### Calculated elastic constant C13, elastic constant C11 and band gap of crystals of space group I4_1/amd

Here we compare 7 crystals of space group I4_1/amd in terms of their elastic constant C13, elastic constant C11 and band gap. The values were computed with r2SCAN, using VASP.

| crystal | C13 (GPa) | C11 (GPa) | band gap (eV) |
|---|---|---|---|
| ZrSiO4 | 154.19 | 421.5 | 5.2 |
| TiO2 | 150.71 | 371.3 | 2.5 |
| ThSiO4 | 126.48 | 320.4 | 5.6 |
| ThGeO4 | 120.33 | 295.7 | 4.6 |
| Si | 70.92 | 165.9 | 0.0 |
| ZrSiS4 | 62.02 | 142.5 | 1.9 |
| ZrSiSe4 | 49.55 | 115.1 | 1.1 |

Here the elastic constant C11 and the elastic constant C13 rank the crystals in precisely the same order. The elastic constant C11 spans a range from 115.1 GPa for ZrSiSe4 to 421.5 GPa for ZrSiO4. Averaged over the 4 crystals that contain oxygen, the elastic constant C11 is 352.2 GPa, compared with 141.2 GPa for the remaining ones.